## Maximum shift of a host atom and defect formation energy of point defects in crystals that contain silicon from calculation

For 13 point defects in crystals that contain silicon, the table reports maximum shift of a host atom and defect formation energy. All entries come from MACE-MPA-0 calculations run in MACE.

```
crystal     crystal structure                                                                 defect  max. shift of a host atom (Å)  defect formation energy (eV)
Si                       Cmcm                                      Li interstitial, cell of 37 atoms                          0.037                        -0.380
SiGe                       Cm                      Ge-on-Si antisite (site 4 of 5), cell of 30 atoms                          0.040                         0.049
SiC7                    P-42m  Si vacancy, +0.8% biaxial strain in the (001) plane, cell of 31 atoms                          0.064                         5.476
GeSiC2                   P3m1                             C vacancy (next to 4 Ge), cell of 31 atoms                          0.098                         1.342
Si2GeSn                 P-4m2                                    Ge-on-Sn antisite, cell of 32 atoms                          0.140                        -0.227
ScCuSi                  P-62m                                    Cu-on-Sc antisite, cell of 27 atoms                          0.146                         2.329
SiSn3O8                  Cmmm                             Sn vacancy (site 2 of 2), cell of 23 atoms                          0.157                        10.808
Si3Ge3N8                   Pm                             Si vacancy (site 2 of 3), cell of 27 atoms                          0.225                        11.301
SiO2                   P3_221                                       H interstitial, cell of 28 atoms                          0.446                         1.294
ZrSi3Ge2N8                 Pm                              N vacancy (site 7 of 8), cell of 41 atoms                          0.478                         2.586
Co3PdSi8                 Cmmm                                       N interstitial, cell of 25 atoms                          0.522                         0.369
Si2Ge3Sn                 P3m1                                           Sn vacancy, cell of 23 atoms                          0.558                         1.137
Si5Ge4Sn                 Imm2                             Si vacancy (site 4 of 5), cell of 49 atoms                          2.389                         0.783
```

In this set, knowing the defect formation energy of a crystal says little about its maximum shift of a host atom. Each defect is neutral, and its energy assumes atoms exchanged with the pure elements.